Ionisation energy and minimum direct gap of films that contain rubidium

For 8 films that contain rubidium, I calculated ionisation energy and minimum direct gap with PBE in the unnamed code, and the table collects them.

```
crystal        crystal structure                     film  ionisation energy (eV)  minimum direct gap (eV)
RbKCl2(110)               P4/mmm                   13.1 Å                   6.056                    4.752
RbCl(001)              rock salt                   13.4 Å                   6.003                    4.696
RbF(001)               rock salt                   17.2 Å                   5.685                    4.883
Rb2K3Cl5(110)                  –  11 Å, Rb at the surface                   5.531                    4.252
RbLuSO(11-20)                R3m                    3.7 Å                   4.798                    2.794
RbAu(110)              CsCl type                    8.9 Å                   3.738                    1.187
Rb2NiTe2(010)               Immm                    8.2 Å                   3.488                    0.791
RbScO2(11-20)           P6_3/mmc                    4.9 Å                   3.004                    1.792
```

For RbScO2(11-20) the ionisation energy is 3.004 eV, the lowest in the set, whereas RbKCl2(110) reaches 6.056 eV, the highest. Crystals with a larger minimum direct gap mostly have a higher ionisation energy as well, though not in every case. Compare RbF(001) with RbKCl2(110): RbF(001) has the larger minimum direct gap, 4.883 eV against 4.752 eV, while its ionisation energy of 5.685 eV is lower than the 6.056 eV of RbKCl2(110).